Surface energy and mean nearest-neighbour distance across films that contain oxygen

Calculations with PET-MAD-S 1.6 in UPET gave the surface energy and mean nearest-neighbour distance listed here. The table holds 13 films that contain oxygen.

```
crystal          crystal structure    film  surface energy (J/m²)  mean nearest-neighbour distance (Å)
Co3Pd2PtO6(100)               C2/m  12.7 Å                    2.7                               1.8716
HfO2(110)                 I4_1/amd   5.6 Å                    1.7                               1.9529
SiO2(110)                   rutile  11.8 Å                    1.3                               1.7235
ZrTiO4(001)                   P2/c   5.2 Å                    1.2                               1.8921
Y2Si2O7(110)                  C2/m  10.7 Å                    1.2                               1.7342
NaNbO3(11-20)                  R3c   8.2 Å                    1.1                               1.9414
In2Si2O7(110)                 C2/m   5.2 Å                    1.1                               1.7170
Ta2O5(010)                    Pmmn   6.5 Å                    0.8                               1.9231
VRuO4(010)                    Cmmm  13.1 Å                    0.7                               1.8494
Ag2O(111)                    Pn-3m   8.3 Å                    0.7                               2.0591
HfTiO4(001)                   C2/m  19.6 Å                    0.6                               1.8981
Ga2O3(100)                    C2/m   6.0 Å                    0.6                               1.8620
CaV2O6(010)                   C2/m   5.5 Å                    0.4                               1.7472
```

Mean nearest-neighbour distance does not tell us much about surface energy here. There is no clear pattern.